The following values of work function, mean nearest-neighbour distance and density of states near the Fermi level were obtained from PBE calculations in CP2K for 7 films with (110) faces.

<table>
<tr><th>crystal</th><th>crystal structure</th><th>film</th><th>work function (eV)</th><th>mean nearest-neighbour distance (Å)</th><th>DOS within 0.2 eV of the Fermi level (states/eV per atom)</th></tr>
<tr><td>YGe(110)</td><td>Cmcm</td><td>12.0 Å</td><td>2.3</td><td>2.824</td><td>0.61</td></tr>
<tr><td>TiAl(110)</td><td>P4/mmm</td><td>14.0 Å</td><td>4.2</td><td>2.802</td><td>0.99</td></tr>
<tr><td>Ta2VC3(110)</td><td>–</td><td>9 Å, V at the surface</td><td>4.4</td><td>2.106</td><td>0.43</td></tr>
<tr><td>AlNi(110)</td><td>–</td><td>8 Å, Al at the surface</td><td>4.6</td><td>2.451</td><td>0.55</td></tr>
<tr><td>NiS(110)</td><td>rock salt</td><td>13.2 Å</td><td>5.0</td><td>2.294</td><td>0.84</td></tr>
<tr><td>WGe2(110)</td><td>I4/mmm</td><td>9.4 Å</td><td>4.4</td><td>2.597</td><td>0.64</td></tr>
<tr><td>Al4Ni(110)</td><td>I4/m</td><td>4.3 Å</td><td>4.4</td><td>2.548</td><td>0.71</td></tr>
</table>

The table shows a tendency for the mean nearest-neighbour distance to be smaller in crystals whose work function is larger. An exception is found in AlNi(110) and Ta2VC3(110): although the work function of AlNi(110) is larger (4.6 eV against 4.4 eV), its mean nearest-neighbour distance is larger than that of Ta2VC3(110) (2.451 Å against 2.106 Å). Of all crystals listed, NiS(110) has the largest work function (5.0 eV), while YGe(110) has the smallest (2.3 eV).